The following table summarizes the mean nearest-neighbour distance and electron affinity calculated for 7 sheets that contain selenium, where every calculation used PBE+D4 in VASP.

| crystal | form | mean nearest-neighbour distance (Å) | electron affinity (eV) |
|---|---|---|---|
| Sb2TeSe2 | single layer | 2.8698 | 4.56 |
| Sb2Se3 | 2 layers | 2.8312 | 4.89 |
| GaInSeS | single layer | 2.5086 | 4.44 |
| Bi2Se2S | single layer | 2.8728 | 4.98 |
| InSe | single layer | 2.6602 | 4.35 |
| Bi2Se3 | parallel, Se over Se | 2.8987 | 5.01 |
| Bi2Te2Se | 3 layers | 3.0540 | 4.63 |

The mean nearest-neighbour distance and the electron affinity tend to increase together, so that crystals whose mean nearest-neighbour distance is larger mostly show a larger electron affinity. For Bi2Te2Se and Bi2Se2S the tendency does not hold. With 3.0540 Å, the mean nearest-neighbour distance of Bi2Te2Se is larger than the 2.8728 Å of Bi2Se2S, yet its electron affinity, 4.63 eV, is smaller than 4.98 eV. A mean electron affinity of 4.87 eV is found for the 3 crystals that contain bismuth, against 4.56 eV for the remaining crystals. The electron affinity is largest for Bi2Se3 (5.01 eV) and smallest for InSe (4.35 eV).